# Calculated volume per atom, density and band gap of crystals of space group Cm that contain phosphorus

For 8 crystals of space group Cm that contain phosphorus, the volume per atom, density and band gap were calculated with PBEsol, using the unnamed plane-wave code. The results are gathered in the table below.

\begin{tabular}{lrrr}
\hline
crystal & volume per atom (Å³) & density (g/cm³) & band gap (eV) \\
\hline
Ga2In2Sb2AsP & 27.62 & 5.399 & 0.00 \\
Ga4Sb2AsP & 24.87 & 5.243 & 0.00 \\
Ag10P2S8ICl3 & 21.07 & 5.354 & 1.21 \\
Ag2P2Te3S3 & 23.58 & 5.328 & 0.15 \\
AlGa4SbAs2P2 & 22.69 & 4.679 & 0.67 \\
SnPI & 30.29 & 5.055 & 0.41 \\
B4As3P & 13.01 & 4.769 & 0.93 \\
AlGaAsP & 21.48 & 3.915 & 1.35 \\
\hline
\end{tabular}

There is a tendency in the table for the volume per atom to be smaller where the band gap is larger. The tendency is not without exceptions. Compare SnPI with Ga4Sb2AsP: the band gap of SnPI, 0.41 eV, is larger than the 0.00 eV of Ga4Sb2AsP, and yet the volume per atom of SnPI, 30.29 Å³, is larger than that of Ga4Sb2AsP, 24.87 Å³. On average, the band gap is 0.22 eV for the 3 crystals that contain antimony and 0.81 eV for the rest.

It is worth remembering that PBEsol usually gives band gaps smaller than those found by measurement.